Using VASP at the rMS-RPBEl level, we have calculated the density and volume per atom of 19 crystals of three elements. The results are collected in the table below. The mean atomic mass is not a calculated quantity but follows directly from the chemical formula.

| crystal | density (g/cm³) | volume per atom (Å³) | mean atomic mass (u) |
|---|---|---|---|
| AlAgS2 (I-42d) | 3.81 | 21.7 | 50 |
| Ga2BP3 (Imm2) | 3.89 | 17.3 | 41 |
| In2BP3 (Imm2) | 4.50 | 20.5 | 56 |
| Ga2AsP (P-4m2) | 4.64 | 22.0 | 61 |
| AlAgSe2 (I-42d) | 4.84 | 25.1 | 73 |
| CaCuAs (P4/nmm) | 4.97 | 19.9 | 60 |
| CaPbF4 (P4/mmm) | 5.49 | 16.3 | 54 |
| BaSbO3 (R-3) | 6.52 | 15.7 | 61 |
| CdPbSe2 (P4/mmm) | 7.43 | 26.7 | 119 |
| PbZrO3 (R3m) | 7.62 | 15.1 | 69 |
| Cd3HgO4 (Pm-3m) | 8.96 | 13.9 | 75 |
| Bi2TeO2 (I4/mmm) | 9.34 | 20.5 | 116 |
| NbCo2Ag (Heusler) | 9.83 | 13.5 | 80 |
| HfPbO3 (R3m) | 9.90 | 14.5 | 87 |
| CdHgO2 (P4/mmm) | 10.05 | 14.3 | 86 |
| ZrTaC2 (R-3m) | 10.26 | 12.0 | 74 |
| WMo3N4 (P-6m2) | 10.79 | 10.2 | 66 |
| HfInCu2 (Heusler) | 10.91 | 16.0 | 105 |
| RhIrMo6 (P-4m2) | 11.88 | 15.2 | 109 |

- The largest volume per atom in the table belongs to CdPbSe2 (26.7 Å³), and the smallest to WMo3N4 (10.2 Å³).
- On the whole, the data show an inverse tendency, with a smaller volume per atom mostly found alongside a higher density.
- One exception is CdPbSe2 relative to Ga2BP3. The density is 7.43 g/cm³ for CdPbSe2 and 3.89 g/cm³ for Ga2BP3, but the volume per atom of CdPbSe2, 26.7 Å³, is larger than the 17.3 Å³ of Ga2BP3.
- CdPbSe2 exhibits the larger volume per atom yet the higher density, a result attributable to its mean atomic mass of 119 u, compared with 41 u for Ga2BP3.